### Density, lattice parameter b and formation energy of crystals of space group P2/m that contain selenium

We calculated the density, lattice parameter b and formation energy of 11 crystals of space group P2/m that contain selenium with PBE+D3(BJ), using GPAW, and the results are collected in the table.

\begin{tabular}{lrrr}
\hline
crystal & density (g/cm³) & b (Å) & formation energy (eV/atom) \\
\hline
TaPt3Se8 & 9.21 & 3.690 & -0.397 \\
VPt3Se8 & 8.77 & 3.685 & -0.397 \\
NbPt3Se8 & 8.72 & 3.692 & -0.399 \\
NbPtSe4 & 7.86 & 3.624 & -0.445 \\
PtSnSe4 & 7.78 & 3.820 & -0.387 \\
TaGaSe4 & 7.02 & 3.529 & -0.549 \\
NbGaSe4 & 6.02 & 3.503 & -0.534 \\
VAlSe4 & 5.39 & 3.396 & -0.599 \\
Sc4Te3Se3 & 5.16 & 3.934 & -1.424 \\
Al4Te3Se3 & 5.04 & 3.762 & -0.532 \\
Ga4Se3S3 & 4.96 & 3.620 & -0.559 \\
\hline
\end{tabular}

The highest formation energy in the table belongs to PtSnSe4, at −0.387 eV/atom, and the lowest to Sc4Te3Se3, at −1.424 eV/atom. There is a tendency here: where the density is higher, the formation energy is mostly higher as well. One exception is NbPt3Se8 compared with PtSnSe4. Although the density of NbPt3Se8 is higher, at 8.72 g/cm³ against 7.78 g/cm³, its formation energy of −0.399 eV/atom is lower than the −0.387 eV/atom of PtSnSe4.